**Computed density and formation energy for crystals that contain copper**

So we have 8 crystals that contain copper. For each, the table shows the density and formation energy, calculated with PBEsol. The code was SIESTA 5.4.2.

| crystal | structure | density (g/cm³) | formation energy (eV/atom) |
|---|---|---|---|
| CsCuO | Cmcm | 4.73 | -1.04 |
| Li2NiCuO4 | I-4m2 | 5.02 | -1.27 |
| MgCuAg | Imma | 6.66 | -0.08 |
| CuSn4 | Ccce | 7.56 | 0.02 |
| CuAg5Sn6 | P-3m1 | 8.20 | 0.04 |
| CuAg11Sn4 | Amm2 | 9.92 | -0.03 |
| CuAg | P2_1/m | 10.04 | 0.10 |
| CuPt7 | Fm-3m | 20.27 | -0.07 |

Which crystal has the highest density? That's CuPt7, at 20.27 g/cm³. The lowest belongs to CsCuO, at 4.73 g/cm³. Now compare the density with the formation energy. A higher density mostly comes with a higher formation energy. Here's an exception. The density of CuPt7, 20.27 g/cm³, is higher than the 8.20 g/cm³ of CuAg5Sn6. Even so, the formation energy of CuPt7 is lower: -0.07 eV/atom, where CuAg5Sn6 has 0.04 eV/atom.